# Table of outward shift of the neighbours, defect formation energy, maximum shift of a host atom and density of states near the Fermi level for point defects in crystals that contain selenium

Calculated with r2SCAN+D3(BJ) in VASP 6.6.1, the outward shift of the neighbours, defect formation energy, maximum shift of a host atom and density of states near the Fermi level of 7 point defects in crystals that contain selenium are set out below.

```
crystal	crystal structure	defect	mean outward shift of neighbours (Å)	defect formation energy (eV)	max. shift of a host atom (Å)	DOS within 0.4 eV of the Fermi level (states/eV per atom)
Hf2TeSe2S	P3m1	S-on-Hf antisite (next to 3 Se and 3 Te), cell of 24 atoms	0.022	4.547	0.184	0.11
HfTaSe4	P-3m1	Ta vacancy, cell of 23 atoms	-0.030	3.226	0.107	0.30
TaSnSe4	P2/m	Ta vacancy, cell of 23 atoms	0.206	4.043	0.782	0.30
PtSeS	P3m1	Pt vacancy (next to 6 S), cell of 35 atoms	0.123	4.568	0.388	0.32
NbMo3Se4S4	Pm	Nb-on-Mo antisite (next to 3 S and 3 Se), cell of 24 atoms	0.035	-0.587	0.077	0.33
NbMoSe2S2	P-6m2	S-on-Mo antisite, cell of 24 atoms	0.063	4.822	0.105	0.51
NbSe2	P6_3/mmc	Nb vacancy, cell of 23 atoms	0.026	1.648	0.091	0.58
```

Of the crystals listed, the Nb vacancy in NbSe2 has the highest density of states near the Fermi level (0.58 states/eV per atom) and the S-on-Hf antisite in Hf2TeSe2S the lowest density of states near the Fermi level (0.11 states/eV per atom). There is a general tendency for a larger maximum shift of a host atom to be accompanied by a lower density of states near the Fermi level. Compare the Ta vacancy in TaSnSe4 with the S-on-Hf antisite in Hf2TeSe2S: the maximum shift of a host atom is 0.782 Å for the Ta vacancy in TaSnSe4 and 0.184 Å for the S-on-Hf antisite in Hf2TeSe2S, so larger for the Ta vacancy in TaSnSe4, whereas the density of states near the Fermi level of the Ta vacancy in TaSnSe4, 0.30 states/eV per atom, is higher than that of the S-on-Hf antisite in Hf2TeSe2S, 0.11 states/eV per atom. Of the crystals listed, 3 contain niobium. Their mean density of states near the Fermi level is 0.47 states/eV per atom, compared with 0.26 states/eV per atom for the others. All defects are taken to be neutral, with energies referred to exchange of atoms with the pure elements.